The net spin moment per atom, formation energy and degree of spin polarisation near the Fermi level given here for 10 crystals that contain chromium are computed values. They come from PBE calculations carried out with the unnamed code. The mean atomic mass is derived from the formula of each crystal. It is not an output of the calculations.

```
crystal,net moment per atom (μB),mean atomic mass (u),formation energy (eV/atom),degree of spin polarisation (%)
Cr2FeAuO4 (C2/m),1.12,52.6,-1.2714,98
NaCr2S4 (P2/m),0.71,36.5,-0.8036,98
VCrCd2Pt2 (R3m),0.99,119.7,0.1483,50
Zr2CrB2 (P4/mbm),0.18,51.2,-0.4959,47
NbCr3C4 (Pmmm),0.55,37.1,-0.0168,47
TaCrC2 (P4/mmm),0.54,64.2,-0.2219,44
VCr3C4 (Pmmm),0.39,31.9,-0.0489,38
CrNiTe2 (P-3m1),0.67,91.5,-0.0808,33
Hf2Ta3CrSb2 (Pm),0.13,149.4,-0.0295,31
CrAlCuSb (P2_1),0.43,66.1,0.1589,13
```

Crystals with a larger net spin moment per atom tend to have a higher degree of spin polarisation near the Fermi level. The trend is not strict. The trend does not hold for CrNiTe2 and Zr2CrB2. CrNiTe2 has a larger net spin moment per atom than Zr2CrB2 (0.67 μB and 0.18 μB). Its degree of spin polarisation near the Fermi level of 33 % is still lower than the 47 % of Zr2CrB2.